**Formation energy, mean nearest-neighbour distance and density of states near the Fermi level of crystals that contain nitrogen**

This table gives calculated formation energy, mean nearest-neighbour distance and density of states near the Fermi level for 10 crystals that contain nitrogen. The method is MS-B86bl, and the calculations were done in VASP.

```
crystal,structure,formation energy (eV/atom),mean nearest-neighbour distance (Å),DOS within 0.2 eV of the Fermi level (states/eV per atom)
Ti2AlN,R-3m,-1.0754,2.2806,0.443
Y6Al2N,Fm-3m,-0.5582,2.5916,0.789
TiN,rock salt,-1.6413,2.1250,0.405
Zr2AlN,R-3m,-1.0370,2.4516,0.360
TiN,P6_3/mmc,-1.5059,2.0304,0.494
Nb2AlN,R-3m,-0.5570,2.3633,0.677
TiN,WC type,-1.3151,2.1584,0.466
Hf2AlN,R-3m,-0.9915,2.4131,0.330
AlIn3Sb3N,P3m1,0.1963,2.5498,0.170
TiN,zinc blende,-1.3264,1.9932,0.384
```

- The mean nearest-neighbour distance mostly follows the formation energy. A higher formation energy usually comes with a larger mean nearest-neighbour distance.
- Compare Nb2AlN with Zr2AlN. With -0.5570 eV/atom against -1.0370 eV/atom, Nb2AlN has the higher formation energy. Its mean nearest-neighbour distance, however, is smaller, at 2.3633 Å against 2.4516 Å.
- Taken as a group, the 5 crystals that contain titanium have a mean formation energy of -1.3728 eV/atom. The remaining crystals have a mean of -0.5895 eV/atom.
- Consider Ti2AlN -1.0754 eV/atom, Zr2AlN -1.0370 eV/atom, Hf2AlN -0.9915 eV/atom. Each step down the group brings a rise in the formation energy.
- AlIn3Sb3N has the highest formation energy in the table, 0.1963 eV/atom. The lowest formation energy belongs to TiN (rock salt), at -1.6413 eV/atom.